The table below lists the effective hole mass, density, formation energy and minimum direct gap of 10 crystals that contain strontium, calculated at the LDA level with VASP.

```
crystal,structure,hole mass (mₑ),density (g/cm³),formation energy (eV/atom),minimum direct gap (eV)
SrHfO3,P4/mbm,1.189,7.9,-3.81,3.71
SrLa2HfO6,P2_1/c,2.021,7.3,-3.74,4.51
Sr2HfTiO6,P4/m,1.188,6.7,-3.68,2.64
BaSrZr2O6,Fm-3m,1.177,5.9,-3.67,3.20
SrTiAl2O6,R32,1.312,4.9,-3.25,1.91
SrZr2PbO6,Amm2,1.496,6.8,-3.25,3.73
SrO,rock salt,0.785,5.3,-3.12,3.12
Sr3W2O9,R-3c,2.323,7.3,-3.00,3.29
SrTiSeO2,Pmm2,0.303,4.9,-2.61,1.04
SrSnS2,P2_1/c,0.216,4.6,-1.44,1.17
```

The highest density in the table is found for SrHfO3, at 7.9 g/cm³, and the lowest for SrSnS2, at 4.6 g/cm³. A larger minimum direct gap is mostly found in crystals whose density is also higher. This trend does not hold for every pair, however. Of SrHfO3 and SrLa2HfO6, SrHfO3 has the higher density (7.9 g/cm³ against 7.3 g/cm³), yet its minimum direct gap (3.71 eV) is smaller than that of SrLa2HfO6 (4.51 eV). For the 3 crystals that contain hafnium, the mean density amounts to 7.3 g/cm³, whereas the other crystals have a mean of 5.7 g/cm³.

It should be kept in mind that calculations of this kind leave open whether every one of these crystals can be made, as some exist only on paper.